Listed are 10 crystals of space group Pmmm that contain ruthenium with their density of states near the Fermi level, density and mean nearest-neighbour distance, as calculated in CP2K with PBE. Unlike the other columns, the mean atomic mass followed directly from the formula. With PBE, volumes tend to come out slightly too large and densities correspondingly slightly too low.

```
crystal	DOS within 0.2 eV of the Fermi level (states/eV per atom)	density (g/cm³)	mean nearest-neighbour distance (Å)	mean atomic mass (u)
CoRuWMo	0.862	13.08	2.6929	110
TaCoRuMo	1.076	12.56	2.6927	109
TiCoRuMo	1.306	9.02	2.6548	76
TiCoPtRu	1.012	12.23	2.6484	101
Ta2Ni3Ru3	0.908	12.83	2.6411	105
Ta2Co3Ru3	1.086	12.96	2.6410	105
NiRu3	1.283	11.38	2.5892	90
Al4NiCu2Ru	0.365	6.24	2.5552	49
Sc2Cu3Ru3C2	0.411	7.59	2.1652	61
Lu2CoRuC2	0.547	9.95	2.0479	89
```

The largest mean nearest-neighbour distance was found for CoRuWMo, at 2.6929 Å. The smallest mean nearest-neighbour distance was that of Lu2CoRuC2, at 2.0479 Å. In most pairs of crystals, the one with the higher mean atomic mass also had the larger mean nearest-neighbour distance. Ta2Co3Ru3 and TiCoRuMo did not fit the tendency. Ta2Co3Ru3 had the higher mean atomic mass, 105 u against 76 u, and still the smaller mean nearest-neighbour distance, 2.6410 Å against 2.6548 Å. Another exception was found for Lu2CoRuC2 and Al4NiCu2Ru. The mean atomic mass of Lu2CoRuC2 was higher (89 u against 49 u for Al4NiCu2Ru), but its mean nearest-neighbour distance of 2.0479 Å was smaller than the 2.5552 Å of Al4NiCu2Ru. Although NiRu3 and Lu2CoRuC2 were close in mean atomic mass (90 u, 89 u), their mean nearest-neighbour distance was not: 2.5892 Å for NiRu3, 2.0479 Å for Lu2CoRuC2.